The following table holds results for 6 films with (100) faces, namely their electron affinity, band gap and ionisation energy. These were computed with PBE+D4 in CP2K 2026.2. The crystal structures used here were relaxed beforehand with r2SCAN.

| crystal | crystal structure | film | electron affinity (eV) | band gap (eV) | ionisation energy (eV) |
|---|---|---|---|---|---|
| AlGa4P5(100) | Imm2 | 7.8 Å | 4.100 | 1.34 | 5.444 |
| AlGa2Sb3(100) | I-4m2 | 4.4 Å | 3.938 | 1.06 | 4.999 |
| NaCuSe(100) | P4/nmm | 8.1 Å | 3.197 | 0.23 | 3.432 |
| KAgSb2S4(100) | C2 | 6.8 Å | 3.171 | 1.68 | 4.854 |
| LaLuO3(100) | P2_1/m | 11.9 Å | 1.855 | 3.34 | 5.193 |
| Na2TeO3(100) | Pma2 | 21.2 Å | 1.494 | 2.56 | 4.054 |

In this table, a larger electron affinity mostly goes along with a smaller band gap. This does not hold for AlGa4P5(100) and NaCuSe(100). Although AlGa4P5(100) has the larger electron affinity of the two (4.100 eV against 3.197 eV), its band gap is larger, at 1.34 eV against 0.23 eV. The crystals NaCuSe(100) and KAgSb2S4(100) have nearly the same electron affinity, 3.197 eV and 3.171 eV, but clearly different values of the band gap, 0.23 eV and 1.68 eV.